Computed minimum direct gap and formation energy of crystals of space group Cm

We calculated the minimum direct gap and formation energy of 7 crystals of space group Cm with PBE. The calculations were run in SIESTA 5.4.2, and the results are collected in the table below.

```
crystal     minimum direct gap (eV)  formation energy (eV/atom)
MgSiO3                         1.05                       −2.50
Mg2ZnCdO4                      1.41                       −1.95
Zr4Se3S5                       0.17                       −1.62
In2Cd3SiO8                     0.71                       −1.48
AlGa4InN6                      1.27                       −0.64
InB2AsN2                       0.51                       −0.12
Si4GeC5                        2.01                       −0.11
```

The formation energy ranges from −2.50 eV/atom for MgSiO3 to −0.11 eV/atom for Si4GeC5. In this table the minimum direct gap and the formation energy show no clear relation to each other.